Computed values for crystals of four elements: longitudinal speed of sound and Debye temperature

The table covers 12 crystals of four elements. Its columns give the longitudinal speed of sound and Debye temperature, as calculated with SevenNet-0 in SevenNet.

| crystal | longitudinal speed of sound (km/s) | elastic Debye temperature (K) |
|---|---|---|
| KTiTlF6 (P3m1) | 2.80 | 175.79 |
| CuAgSi4Sb6 (Cm) | 3.62 | 156.46 |
| YFeNiPt3 (P-6m2) | 4.05 | 247.00 |
| SrTi2PbO6 (I4mm) | 4.40 | 361.50 |
| MgZnIn4S8 (F-43m) | 4.56 | 251.97 |
| ZrRuPb2O6 (C2/m) | 5.25 | 359.88 |
| MgZn3Cd2O6 (P31m) | 5.38 | 339.98 |
| TiTaNbAl9 (Cm) | 5.63 | 310.92 |
| Al5Ni3CuRh (P4mm) | 5.64 | 324.71 |
| Sc2TiBiO6 (R3) | 5.78 | 405.60 |
| Hf2TiSnO8 (P2) | 6.07 | 453.20 |
| Mg3CoSi2O8 (Pmc2_1) | 7.30 | 594.62 |

The table shows a tendency. The higher the Debye temperature, the higher the longitudinal speed of sound, in most cases. SrTi2PbO6 goes against this tendency when set beside TiTaNbAl9. Its Debye temperature is higher (361.50 K against 310.92 K). Its longitudinal speed of sound is lower (4.40 km/s against 5.63 km/s). The Debye temperature ranges from 156.46 K for CuAgSi4Sb6 to 594.62 K for Mg3CoSi2O8.